Calculations with rSCAN, carried out in GPAW, gave the formation energy and effective hole mass of 12 crystals that contain gallium shown in the table.

<table>
<tr><th>crystal</th><th>structure</th><th>formation energy (eV/atom)</th><th>hole mass (mₑ)</th></tr>
<tr><td>YGaO3</td><td>cubic perovskite</td><td>-2.7240</td><td>0.797</td></tr>
<tr><td>YGaO3</td><td>R-3c</td><td>-2.9595</td><td>1.167</td></tr>
<tr><td>Ga5InAs6</td><td>P3m1</td><td>-0.4316</td><td>0.125</td></tr>
<tr><td>LiGaS2</td><td>I-42d</td><td>-1.2069</td><td>0.625</td></tr>
<tr><td>GaAuS2</td><td>I-42d</td><td>-0.4679</td><td>0.195</td></tr>
<tr><td>ZnGa2SiAs4</td><td>I-42m</td><td>-0.3702</td><td>0.183</td></tr>
<tr><td>YGaN2</td><td>P-4m2</td><td>-0.9623</td><td>1.414</td></tr>
<tr><td>GaP</td><td>zinc blende</td><td>-0.5175</td><td>0.223</td></tr>
<tr><td>LuGaO3</td><td>cubic perovskite</td><td>-2.5680</td><td>0.797</td></tr>
<tr><td>Ga2AsP</td><td>Cm</td><td>-0.4847</td><td>0.203</td></tr>
<tr><td>Ga2AsP</td><td>R3m</td><td>-0.4809</td><td>0.168</td></tr>
<tr><td>GaP</td><td>wurtzite</td><td>-0.5076</td><td>0.275</td></tr>
</table>

The effective hole mass tended to be smaller where the formation energy was higher, with some exceptions. The trend was broken by YGaN2 and YGaO3 (cubic perovskite): although the formation energy was higher for YGaN2 (-0.9623 eV/atom) than for YGaO3 (cubic perovskite) (-2.7240 eV/atom), the effective hole mass of YGaN2 was larger, at 1.414 mₑ against 0.797 mₑ.